We run LDA calculations in VASP on 6 crystals of space group Fm-3m that contain tungsten and collect their lattice parameter a, maximum zone-centre phonon frequency without LO shift and minimum optical phonon frequency in the table below.

```
crystal  a (Å)  max. phonon at Γ, no LO shift (cm⁻¹)  min. optical phonon at Γ (cm⁻¹)
V3W      5.968                                   291                           211.89
WMo3     6.240                                   228                           175.28
Nb3W     6.428                                   242                           168.12
Ta3W     6.444                                   187                           152.26
NiW3     6.120                                   193                           103.70
Zn6WO8   8.575                                   598                            45.86
```

If we compare any two crystals, the one with the larger lattice parameter a most often has the lower minimum optical phonon frequency. One exception shows up with Nb3W and NiW3: Nb3W has the larger lattice parameter a (6.428 Å against 6.120 Å), and still its minimum optical phonon frequency is higher, 168.12 cm⁻¹ against 103.70 cm⁻¹. V3W 5.968 Å, Nb3W 6.428 Å, Ta3W 6.444 Å: we swap one element for the next one down its group, and the lattice parameter a goes up at every step. Zn6WO8 has the largest lattice parameter a in the table, 8.575 Å, and V3W has the smallest, 5.968 Å.